This table covers 8 hafnium interstitials. Listed are gap between filled and empty levels and maximum shift of a host atom, calculated at the PBEsol level with VASP.

| crystal | crystal structure | defect | gap between filled and empty levels (eV) | max. shift of a host atom (Å) |
|---|---|---|---|---|
| HfO2 | P4_2/nmc | Hf interstitial, cell of 25 atoms | 0.948 | 0.2 |
| Sc4ZrHfO10 | Amm2 | Hf interstitial, cell of 33 atoms | 0.000 | 0.8 |
| Hf5GeN8 | Pm | Hf interstitial, cell of 29 atoms | 0.000 | 1.8 |
| HfC | zinc blende | Hf interstitial, cell of 33 atoms | 0.000 | 0.3 |
| Zr3HfO8 | Pmm2 | Hf interstitial, cell of 25 atoms | 0.495 | 0.3 |
| Zr2HfTiO8 | I-4 | Hf interstitial, cell of 25 atoms | 0.140 | 0.3 |
| SrHfSb2Te2 | Pmm2 | Hf interstitial, −0.75% biaxial strain in the (100) plane, cell of 25 atoms | 0.000 | 0.6 |
| HfWO5 | C2/m | Hf interstitial, cell of 29 atoms | 0.000 | 0.8 |

Of all entries, the Hf interstitial in Hf5GeN8 shows the largest maximum shift of a host atom and the Hf interstitial in HfO2 the smallest: 1.8 Å against 0.2 Å. Maximum shift of a host atom generally runs against gap between filled and empty levels: crystals whose gap between filled and empty levels is larger mostly have a smaller maximum shift of a host atom.